## Calculated minimum direct gap and surface energy of films with (001) faces

Listed in the table are the minimum direct gap and surface energy of 10 films with (001) faces, computed with PBE using the unnamed code.

| crystal | crystal structure | film | minimum direct gap (eV) | surface energy (J/m²) |
|---|---|---|---|---|
| In2MoO6(001) | P4_2/mnm | 4.8 Å | 1.04 | 1.299 |
| TaInO4(001) | P2/c | 7.8 Å | 2.47 | 1.270 |
| SrMgO2(001) | Pnma | 11.4 Å | 2.85 | 1.006 |
| AgP2(001) | P2_1/c | 18.1 Å | 0.37 | 0.906 |
| MgO(001) | rock salt | 4.3 Å | 3.30 | 0.879 |
| RbBiO2(001) | C2/c | 12.6 Å | 2.10 | 0.252 |
| MgTe(001) | rock salt | 17.9 Å | 0.76 | 0.220 |
| PbSe(001) | rock salt | 15.6 Å | 0.78 | 0.188 |
| PbS(001) | rock salt | 18.1 Å | 1.14 | 0.156 |
| KSbSe2(001) | P2/c | 6.3 Å | 1.10 | 0.106 |

If you compare the surface energy with the minimum direct gap crystal by crystal, no clear trend appears. Averaged over the 5 crystals that contain oxygen, the minimum direct gap is 2.35 eV. For the remaining crystals the average is 0.83 eV. The minimum direct gap is largest for MgO(001) (3.30 eV) and smallest for AgP2(001) (0.37 eV).